# Calculated effective hole mass and formation energy of crystals that contain sulfur

Calculations with VASP at the r2SCAN level yielded the effective hole mass and formation energy reported below for 15 crystals that contain sulfur. The column of mean atomic masses is derived from the formulas and is not a result of the calculations.

| crystal | hole mass (mₑ) | mean atomic mass (u) | formation energy (eV/atom) |
|---|---|---|---|
| Na3AsS4 (I-42m) | 1.89 | 34.02 | -0.8739 |
| MgZn2SeS2 (P3m1) | 0.41 | 49.69 | -1.1465 |
| Mg4Ga2Ag2Se3S5 (P1) | 1.26 | 53.10 | -1.0923 |
| CdCu2GeS4 (P1) | 0.39 | 55.05 | -0.5096 |
| Zn3SeS2 (Imm2) | 0.38 | 56.54 | -0.9316 |
| LiTaS2 (P6_3/mmc) | 0.56 | 63.00 | -1.2045 |
| Mg6Te4SeS (Cm) | 0.36 | 63.94 | -1.1238 |
| Mg2PbSe2S (Cmc2_1) | 1.16 | 74.30 | -1.1609 |
| Zn3Cd5Se4S4 (Cm) | 0.34 | 75.14 | -0.7829 |
| Cd8TeSe4S3 (P3m1) | 0.31 | 89.93 | -0.7330 |
| Zn3Cd3Te4S2 (Pm) | 0.25 | 92.32 | -0.6039 |
| CdHgS2 (R3m) | 0.18 | 94.28 | -0.4928 |
| Cd5TeSe3S (Pm) | 0.29 | 95.86 | -0.7037 |
| Cd5Te2Se2S (Imm2) | 0.23 | 100.73 | -0.6644 |
| Cd3Pb9Te6Se4S2 (C2/m) | 0.32 | 139.48 | -0.5597 |

Across the table, the effective hole mass generally runs opposite to the mean atomic mass: where the mean atomic mass is higher, the effective hole mass is usually smaller. For Mg2PbSe2S and CdCu2GeS4 the tendency does not hold. With 74.30 u, the mean atomic mass of Mg2PbSe2S is higher than the 55.05 u of CdCu2GeS4, yet its effective hole mass, 1.16 mₑ, is larger than 0.39 mₑ. The 8 crystals that contain cadmium have a mean effective hole mass of 0.29 mₑ, while the remaining ones average 0.86 mₑ.